**Calculated values for oxygen vacancies, maximum shift of a host atom, outward shift of the neighbours and defect formation energy**

Using PBEsol in VASP 6.6.1, we computed the maximum shift of a host atom, outward shift of the neighbours and defect formation energy of 8 oxygen vacancies. The table summarizes what came out.

| crystal | crystal structure | defect | max. shift of a host atom (Å) | mean outward shift of neighbours (Å) | defect formation energy (eV) |
|---|---|---|---|---|---|
| Ba3ZrTi2O9 | Cmm2 | O vacancy (next to 1 Ti), cell of 29 atoms | 0.303 | 0.30 | 5.7 |
| HfTiO4 | I-4m2 | O vacancy (next to 1 Hf and 2 Ti), cell of 29 atoms | 0.198 | 0.17 | 5.4 |
| BaSrTi2O6 | P4mm | O vacancy (site 3 of 4), cell of 29 atoms | 0.177 | 0.14 | 5.3 |
| HfTi3O8 | Cmmm | O vacancy (site 3 of 3), cell of 23 atoms | 0.440 | 0.37 | 4.8 |
| MgZn4O5 | Cm | O vacancy (site 2 of 5), cell of 29 atoms | 0.262 | −0.16 | 4.2 |
| SiGeO4 | C222_1 | O vacancy (site 2 of 2), cell of 23 atoms | 0.563 | −0.29 | 4.0 |
| MgZn2O3 | P3m1 | O vacancy (site 4 of 6), cell of 35 atoms | 0.319 | −0.23 | 3.8 |
| GeSnO4 | Cmmm | O vacancy (next to 2 Ge and 1 Sn), cell of 23 atoms | 0.763 | −0.17 | 3.8 |

In most rows, a larger maximum shift of a host atom is paired with a lower defect formation energy. Treat this as a tendency, not a rule. The O vacancy in Ba3ZrTi2O9 and the O vacancy in BaSrTi2O6 go against this tendency. The maximum shift of a host atom of the O vacancy in Ba3ZrTi2O9 (0.303 Å) is larger than that of the O vacancy in BaSrTi2O6 (0.177 Å), yet its defect formation energy (5.7 eV) is higher than the defect formation energy of the O vacancy in BaSrTi2O6 (5.3 eV). The defects are neutral, and their energies are for atoms exchanged with the pure elements.